Calculated maximum atomic spin moments of crystals that contain oxygen

For 8 crystals that contain oxygen, the maximum atomic spin moments come from calculations with PBE+rVV10L+U in VASP 6.6.1. The table collects them. These calculations start from structures relaxed with a different method, PBE. The mean atomic mass is not a result of the calculations. It follows from the formula.

| crystal | structure | mean atomic mass (u) | max. spin moment of an atom (μB) |
|---|---|---|---|
| Tl2FePb2O6 | I4/mmm | 88.64 | 3.6 |
| TiTa3O8 | P4/mmm | 59.89 | 1.3 |
| GaFeAs2O6 | R3m | 37.14 | 4.3 |
| Ti2MnCdO6 | R3 | 35.91 | 4.6 |
| GaFeSbAsO6 | R3 | 41.82 | 4.3 |
| Ti2MnCdO6 | R-3 | 35.91 | 4.6 |
| CrTl2Pb2O6 | I4/mmm | 88.29 | 2.1 |
| GaFeSb2O6 | R3 | 46.51 | 4.3 |

The 3 crystals that contain gallium have a mean maximum atomic spin moment of 4.3 μB. The others have a mean of 3.2 μB. In general, a larger maximum atomic spin moment goes with a lower mean atomic mass. An exception to the trend: Tl2FePb2O6 has a larger maximum atomic spin moment than TiTa3O8 (3.6 μB against 1.3 μB), but a higher mean atomic mass (88.64 u against 59.89 u).